Calculations with PBE in Quantum ESPRESSO give the formation energy, mean nearest-neighbour distance, density and band gap for each of the 8 crystals that contain oxygen in the table. The band gaps here come from PBE, which usually gives values below the measured ones.

| crystal | formation energy (eV/atom) | mean nearest-neighbour distance (Å) | density (g/cm³) | band gap (eV) |
|---|---|---|---|---|
| La2Hf2O7 (Fd-3m) | -3.5822 | 2.17 | 7.802 | 4.359 |
| LaScAl2O6 (Imm2) | -3.1863 | 1.97 | 5.286 | 3.748 |
| LiTaO3 (C2/m) | -2.6676 | 1.99 | 6.282 | 4.314 |
| Ti3InO6 (R3) | -2.4682 | 2.02 | 5.191 | 0.000 |
| ZrTiPb2O6 (R3m) | -2.3894 | 2.06 | 7.786 | 2.708 |
| Nb2WMoO8 (Cmm2) | -2.1916 | 2.01 | 7.054 | 0.000 |
| W3MoO12 (R-3) | -2.0469 | 1.91 | 6.206 | 0.431 |
| K4IrRuO6 (C2) | -1.0952 | 2.22 | 5.247 | 0.000 |

Crystals with a higher formation energy tend to have a smaller band gap, though not without exception. The trend does not hold for W3MoO12 and Ti3InO6. Although W3MoO12 has the higher formation energy, -2.0469 eV/atom compared with -2.4682 eV/atom, its band gap of 0.431 eV is larger than that of Ti3InO6, 0.000 eV.